Crystals that contain silicon: density and volume per atom

This table gives density and volume per atom for 10 crystals that contain silicon. They were computed in UPET at the PET-OMat-S level. The mean atomic mass is not a calculated result but follows from the formula.

| crystal | density (g/cm³) | volume per atom (Å³) | mean atomic mass (u) |
|---|---|---|---|
| La3AgSiS7 (P6_3) | 4.6 | 23.2 | 64.8 |
| LuOs2Si2 (I4/mmm) | 12.3 | 16.5 | 122.3 |
| MgSiN2 (Ima2) | 2.8 | 12.0 | 20.1 |
| TiSi2 (Fddd) | 4.1 | 14.1 | 34.7 |
| SnSiO4 (Pmn2_1) | 5.7 | 10.2 | 35.1 |
| CrSi2 (P6_222) | 5.0 | 11.9 | 36.1 |
| MoSi (WC type) | 7.0 | 14.8 | 62.0 |
| Ni7IrSi6Ge2 (Pm) | 7.4 | 12.8 | 57.3 |
| Zn2SiO4 (I-42d) | 4.5 | 11.8 | 31.8 |
| Al2Ga2SiO8 (C2/m) | 4.4 | 10.2 | 26.9 |

Crystals with a higher mean atomic mass mostly have a higher density as well. La3AgSiS7 departs from this pattern relative to SnSiO4. Its mean atomic mass is higher, 64.8 u against 35.1 u, while its density is lower, 4.6 g/cm³ against 5.7 g/cm³. The lower density of La3AgSiS7 compared with SnSiO4 comes from the room its atoms take up. Its volume per atom is 23.2 Å³ against 10.2 Å³, which more than offsets the heavier atoms of La3AgSiS7, since density is mass over volume per atom. The highest density in the table belongs to LuOs2Si2, at 12.3 g/cm³, and the lowest to MgSiN2, at 2.8 g/cm³.